Crystals that contain hafnium: calculated formation energies

This table collects PBE results for the formation energies of 13 crystals that contain hafnium. I performed the calculations with SIESTA. Unlike the other columns, the mean atomic mass requires no calculation and is derived from the formula alone.

| crystal | formation energy (eV/atom) | mean atomic mass (u) |
|---|---|---|
| ZrHf2TiO8 (P2/m) | -3.40 | 52.0 |
| Hf2TiO6 (Immm) | -3.26 | 55.6 |
| Hf3Ti4N7 (R-3m) | -1.90 | 58.9 |
| Zr2HfNbN4 (Cmmm) | -1.77 | 63.7 |
| Zr2HfTiSi4 (Pm) | -0.86 | 65.1 |
| Zr3Hf3C2N4 (Amm2) | -1.66 | 74.1 |
| Hf2TiWN4 (P2/m) | -1.46 | 80.6 |
| ZrHf5C2N4 (P-3m1) | -1.63 | 88.6 |
| Hf2CN (C2/m) | -1.35 | 95.7 |
| Hf2Ta2CN3 (P-6m2) | -1.30 | 96.6 |
| Hf3Ti3Al2Pt (Amm2) | -0.42 | 103.1 |
| Hf3Ni4 (R-3) | -0.47 | 110.0 |
| HfPd3 (P6_3/mmc) | -0.86 | 124.4 |

At the upper end of the formation energy values lies Hf3Ti3Al2Pt with -0.42 eV/atom. At the lower end lies ZrHf2TiO8 with -3.40 eV/atom. I observe a tendency for the mean atomic mass to increase along with the formation energy, with some exceptions. An exception is found for Zr2HfTiSi4 and ZrHf5C2N4: the formation energy of Zr2HfTiSi4 is higher (-0.86 eV/atom against -1.63 eV/atom), yet its mean atomic mass is lower (65.1 u against 88.6 u). Hf3Ti3Al2Pt and HfPd3 form a further counterexample. Here Hf3Ti3Al2Pt has the higher formation energy, -0.42 eV/atom compared with -0.86 eV/atom for HfPd3, whereas its mean atomic mass, 103.1 u, is lower than the 124.4 u found for HfPd3. These calculations do not show whether all of these crystals can be made, and some of them exist only on paper.